### Calculated mean nearest-neighbour distance and density of crystals that contain nickel

Using MACE 0.3.16 with MACE-MPA-0, mean nearest-neighbour distance and density were computed for 14 crystals that contain nickel, and these values make up the table below. The mean atomic mass is not a calculated result: it follows directly from the formula.

```
crystal         structure  mean nearest-neighbour distance (Å)  density (g/cm³)  mean atomic mass (u)
Fe4NiPtIr2           C2/m                               2.6030             13.6                 107.7
Fe5Ni2Pt3          P4/mmm                               2.5927             12.4                  98.2
Co2Ni4Pt             R-3m                               2.4801             10.9                  78.2
Al2NiPt              Pmmm                               2.5464              9.6                  76.9
TaNiSi2            I4/mmm                               2.6300              9.1                  74.0
MnFeNi5Pd            Amm2                               2.5041              8.9                  63.8
Ni2Ge            P6_3/mmc                               2.3958              8.9                  63.3
Fe3NiAsP           Pmn2_1                               2.2673              7.8                  55.4
Ni2SiGe              Pmm2                               2.3744              7.3                  54.5
LiMg2In2Ni3         P-4m2                               2.6988              6.2                  57.7
Al3CoNiCu            P3m1                               2.4688              6.0                  43.7
NiSiAs       half-Heusler                               2.4670              5.8                  53.9
Al4CoNi3Si4            Cm                               2.3405              4.5                  37.9
CoNiSiS4               Cm                               2.2325              4.0                  39.1
```

Of all entries, LiMg2In2Ni3 shows the largest mean nearest-neighbour distance (2.6988 Å), while CoNiSiS4 shows the smallest (2.2325 Å). If the rows are compared pairwise, the one with the larger mean nearest-neighbour distance usually also has the higher mean atomic mass.

LiMg2In2Ni3 runs against this trend. Its mean nearest-neighbour distance is larger than that of Co2Ni4Pt (2.6988 Å against 2.4801 Å), yet its mean atomic mass is lower (57.7 u against 78.2 u). Al3CoNiCu and Fe3NiAsP do not follow the tendency either. Here Al3CoNiCu has the larger mean nearest-neighbour distance, at 2.4688 Å against 2.2673 Å for Fe3NiAsP, while its mean atomic mass is lower, with 43.7 u against 55.4 u. Both Co2Ni4Pt and Al3CoNiCu have close values of mean nearest-neighbour distance (2.4801 Å and 2.4688 Å), yet Co2Ni4Pt has a mean atomic mass of 78.2 u and Al3CoNiCu one of 43.7 u.

Whether every one of these crystals can actually be made is not shown by such calculations. Some exist only on paper.